Comparing shear modulus, lattice parameter c, minimum optical phonon frequency and elastic constant C12 among crystals of space group P6_3mc that contain carbon

For 7 crystals of space group P6_3mc that contain carbon, the shear modulus, lattice parameter c, minimum optical phonon frequency and elastic constant C12 were computed with PET-OMAD-S. The program used was UPET. The table summarises the results.

```
crystal  shear modulus (GPa)   c (Å)  min. optical phonon at Γ (cm⁻¹)  C12 (GPa)
TaInC2                 44.16  10.956                               48        137
ScTaInC                77.83  14.638                               49         66
TaGaC2                 59.50  10.702                               55        144
NbInC2                 40.74  10.889                               56        140
VGaC2                  56.46  10.177                               84        153
NbAlC2                 51.13  10.202                               94        147
VSiC2                  99.48  10.358                              118        124
```

The table suggests an inverse connection between elastic constant C12 and lattice parameter c. Crystals with a higher elastic constant C12 usually show a smaller lattice parameter c. Not every crystal fits this picture. For NbInC2 the elastic constant C12 is 140 GPa, which is higher than the 124 GPa of VSiC2, but for VSiC2 the lattice parameter c is 10.358 Å, and that of NbInC2, 10.889 Å, is larger. Of the crystals in the table, VGaC2 has the highest elastic constant C12, 153 GPa, and ScTaInC has the lowest, 66 GPa. If we separate the 3 crystals that contain indium from the rest, we find an average elastic constant C12 of 114 GPa for this group and 142 GPa for the remaining crystals.